### Calculated band gap, effective electron mass and effective hole mass of single layers

The following table gives the band gap, effective electron mass and effective hole mass of 20 single layers, as calculated in GPAW 26.7.0 with GLLB-SC. The crystal structures had been relaxed with r2SCAN before these calculations were run.

| crystal | band gap (eV) | electron mass (mₑ) | hole mass (mₑ) |
|---|---|---|---|
| Pt2Te2SeS | 1.27 | 1.410 | 0.9 |
| GaInS2 | 3.21 | 0.243 | 3.8 |
| Al2TeS | 2.18 | 0.536 | 0.2 |
| Ga8Te3SeS4 | 2.07 | 0.235 | 0.2 |
| Mg2Br3Cl | 6.72 | 0.396 | 0.8 |
| Al4Te2SeS | 2.45 | 0.516 | 0.2 |
| PtSnSe3S | 1.46 | 0.491 | 0.5 |
| BaBi2Te4 | 2.06 | 0.145 | 0.9 |
| W2TeSe3 | 1.89 | 0.339 | 0.4 |
| Pb2TeS | 2.01 | 0.281 | 0.3 |
| Pt4Te4SeS3 | 1.28 | 1.124 | 1.0 |
| ZnSnS2 | 2.99 | 0.597 | 2.2 |
| PtSnSe2S2 | 1.56 | 0.501 | 0.4 |
| Hf2SeS3 | 1.98 | 0.450 | 0.3 |
| SbPO4 | 7.46 | 5.355 | 1.4 |
| ZnSnTe2 | 1.89 | 0.335 | 0.2 |
| SiAs | 2.80 | 0.250 | 0.4 |
| ZrHf3Se6S2 | 1.49 | 0.386 | 0.2 |
| PtTeS | 1.28 | 0.959 | 1.3 |
| GaInSe2 | 2.58 | 0.177 | 3.4 |

Taking the 3 crystals that contain gallium as one group, their mean effective hole mass is 2.5 mₑ. The remaining crystals have a mean of 0.7 mₑ. No consistent pattern links the band gap to the effective hole mass here.